On the minimum direct gap, ionisation energy and electron affinity of films that contain gallium

Set out below are the minimum direct gap, ionisation energy and electron affinity of 16 films that contain gallium. Every value was calculated with CP2K, using PBE+D3. Structural relaxation had been carried out in advance with PBE.

```json
[
  {"crystal": "GaInSb2(11-20)", "crystal structure": "R3m", "film": "6.8 Å", "minimum direct gap (eV)": 0.466, "ionisation energy (eV)": 4.6, "electron affinity (eV)": 4.441},
  {"crystal": "GaInBi2(11-20)", "crystal structure": "P3m1", "film": "9.4 Å", "minimum direct gap (eV)": 0.491, "ionisation energy (eV)": 4.4, "electron affinity (eV)": 3.862},
  {"crystal": "CaGa2P2(11-20)", "crystal structure": "P6_3/mmc", "film": "3.9 Å", "minimum direct gap (eV)": 0.690, "ionisation energy (eV)": 3.8, "electron affinity (eV)": 3.156},
  {"crystal": "Al2Ga2InAs5(010)", "crystal structure": "Cm", "film": "6.2 Å", "minimum direct gap (eV)": 0.807, "ionisation energy (eV)": 5.2, "electron affinity (eV)": 4.739},
  {"crystal": "GaIn4As3P2(100)", "crystal structure": "Imm2", "film": "6.4 Å", "minimum direct gap (eV)": 0.829, "ionisation energy (eV)": 5.0, "electron affinity (eV)": 4.541},
  {"crystal": "Ga2SbP(11-20)", "crystal structure": "P3m1", "film": "6.2 Å", "minimum direct gap (eV)": 0.865, "ionisation energy (eV)": 5.0, "electron affinity (eV)": 4.602},
  {"crystal": "LiGaAsI(11-20)", "crystal structure": "R3m", "film": "12.4 Å", "minimum direct gap (eV)": 1.085, "ionisation energy (eV)": 5.0, "electron affinity (eV)": 3.949},
  {"crystal": "Al3Ga3Sb3As2P(10-10)", "crystal structure": "P31m", "film": "12.5 Å", "minimum direct gap (eV)": 1.158, "ionisation energy (eV)": 4.6, "electron affinity (eV)": 3.982},
  {"crystal": "Ga2In3P5(100)", "crystal structure": "I-4m2", "film": "8.2 Å", "minimum direct gap (eV)": 1.307, "ionisation energy (eV)": 5.3, "electron affinity (eV)": 3.970},
  {"crystal": "Ga2In2AsP3(11-20)", "crystal structure": "R3m", "film": "8.2 Å", "minimum direct gap (eV)": 1.319, "ionisation energy (eV)": 5.2, "electron affinity (eV)": 3.924},
  {"crystal": "GaInAs2(11-20)", "crystal structure": "R3m", "film": "4.2 Å", "minimum direct gap (eV)": 1.745, "ionisation energy (eV)": 5.2, "electron affinity (eV)": 3.689},
  {"crystal": "GaInS3(010)", "crystal structure": "Cm", "film": "7.7 Å", "minimum direct gap (eV)": 1.873, "ionisation energy (eV)": 6.3, "electron affinity (eV)": 4.432},
  {"crystal": "Ga2AsP(11-20)", "crystal structure": "R3m", "film": "4.0 Å", "minimum direct gap (eV)": 1.943, "ionisation energy (eV)": 5.5, "electron affinity (eV)": 3.705},
  {"crystal": "GaInAsP(010)", "crystal structure": "Cm", "film": "4.1 Å", "minimum direct gap (eV)": 1.960, "ionisation energy (eV)": 5.6, "electron affinity (eV)": 3.655},
  {"crystal": "Al2Ga3As3P2(11-20)", "crystal structure": "R3m", "film": "4.0 Å", "minimum direct gap (eV)": 1.975, "ionisation energy (eV)": 5.6, "electron affinity (eV)": 3.745},
  {"crystal": "Ga2O3(10-11)", "crystal structure": "R-3c", "film": "4.2 Å", "minimum direct gap (eV)": 2.283, "ionisation energy (eV)": 7.0, "electron affinity (eV)": 4.817}
]
```

- The extremes of minimum direct gap are found in Ga2O3(10-11) (2.283 eV) and GaInSb2(11-20) (0.466 eV).
- The minimum direct gap and the ionisation energy broadly rise together: where the one is larger, the other is usually higher as well.
- Compare Al3Ga3Sb3As2P(10-10) with Al2Ga2InAs5(010). With 1.158 eV against 0.807 eV, Al3Ga3Sb3As2P(10-10) has a larger minimum direct gap, yet its ionisation energy of 4.6 eV is lower than the 5.2 eV of Al2Ga2InAs5(010).
- Those crystals that contain antimony, 3 in number, average 0.830 eV in minimum direct gap, whereas the rest average 1.408 eV.